Calculated band gaps of crystals of three elements

This table brings together the band gaps of 15 crystals of three elements. The numbers come from calculations with HSE06 in VASP. Structural relaxation was done in a separate step with PBEsol, ahead of these calculations. The column with the mean atomic mass needs no calculation, since it follows from the chemical formula.

| crystal | mean atomic mass (u) | band gap (eV) |
|---|---|---|
| MgGeN2 (P2_1/c) | 31 | 3.732 |
| YVO4 (I4_1/a) | 34 | 4.332 |
| ZrGeO4 (I4_1/a) | 38 | 5.790 |
| Al2AsP (Pmn2_1) | 40 | 2.329 |
| YNbO4 (P2/c) | 41 | 4.954 |
| ScInO3 (P6_3/mmc) | 42 | 3.946 |
| Cu3AgO2 (R-3m) | 55 | 1.921 |
| MgAl2Se4 (spinel) | 56 | 2.615 |
| K4CdAs2 (R-3m) | 60 | 1.298 |
| Al2SbAs (Ima2) | 63 | 1.216 |
| Hf3SnO8 (P3m1) | 65 | 5.478 |
| ScAlSb2 (P4/mmm) | 79 | 0.000 |
| LiInTe2 (I-42d) | 94 | 2.307 |
| Sn3Te2S2 (P-1) | 96 | 0.000 |
| Tl3BiSe3 (R3m) | 151 | 1.143 |

For the 6 entries that contain oxygen, the mean band gap comes to 4.404 eV, while the remaining crystals average 1.627 eV. As a rule, though not without exceptions, a crystal with a higher mean atomic mass in this table has a smaller band gap. Not every crystal fits, though. Hf3SnO8 has a mean atomic mass of 65 u against 40 u for Al2AsP, but its band gap, at 5.478 eV, is larger than the 2.329 eV of Al2AsP.